Results for crystals that contain caesium: elastic constant C44, mean nearest-neighbour distance and density

Here are 6 crystals that contain caesium with their elastic constant C44, mean nearest-neighbour distance and density, calculated with PBEsol+D3 using GPAW.

```
crystal                     C44 (GPa)  mean nearest-neighbour distance (Å)  density (g/cm³)
CsCdBr3 (cubic perovskite)       13.9                                2.952              5.0
CsNa2Bi (Heusler)                 8.5                                3.489              4.9
CsGeBr3 (cubic perovskite)       13.2                                2.947              4.6
CsZnCl3 (cubic perovskite)       27.6                                2.674              4.2
CsNa2Sb (Heusler)                 8.3                                3.430              4.0
CsNa2As (Heusler)                 0.8                                3.301              3.8
```

CsZnCl3 has the highest elastic constant C44 in the table, at 27.6 GPa, and CsNa2As the lowest, at 0.8 GPa. Crystals with a larger mean nearest-neighbour distance mostly have a lower elastic constant C44, though not in every case.

Compare CsNa2Bi with CsNa2As. The mean nearest-neighbour distance of CsNa2Bi is larger (3.489 Å against 3.301 Å), and still its elastic constant C44 of 8.5 GPa is higher than that of CsNa2As, which is 0.8 GPa. The series CsNa2As 0.8 GPa, CsNa2Sb 8.3 GPa, CsNa2Bi 8.5 GPa replaces one element by the next one down its group, and each step raises the elastic constant C44.